The table below lists the band gap and effective electron mass of 6 crystals of three elements, calculated with SCAN in VASP. The crystal structures used in these calculations had previously been relaxed with PBE.

```json
[
  {"crystal": "CaCO3", "structure": "Ama2", "band gap (eV)": 5.153, "electron mass (mₑ)": 1.0},
  {"crystal": "Si2SnO6", "structure": "C222", "band gap (eV)": 3.717, "electron mass (mₑ)": 0.6},
  {"crystal": "Li6ZnO4", "structure": "P4_2/nmc", "band gap (eV)": 4.143, "electron mass (mₑ)": 0.6},
  {"crystal": "Zn3SnO4", "structure": "P3m1", "band gap (eV)": 0.308, "electron mass (mₑ)": 0.5},
  {"crystal": "Lu2InN3", "structure": "Immm", "band gap (eV)": 1.841, "electron mass (mₑ)": 0.4},
  {"crystal": "MgSnO2", "structure": "Imma", "band gap (eV)": 2.167, "electron mass (mₑ)": 0.3}
]
```

Crystals with a larger effective electron mass tend to have a larger band gap as well. One counterexample is Zn3SnO4, whose effective electron mass of 0.5 mₑ is larger than that of MgSnO2 (0.3 mₑ). Its band gap of 0.308 eV is nevertheless smaller than the 2.167 eV found for MgSnO2. Among these crystals, CaCO3 has the largest effective electron mass, at 1.0 mₑ, and MgSnO2 the smallest, at 0.3 mₑ.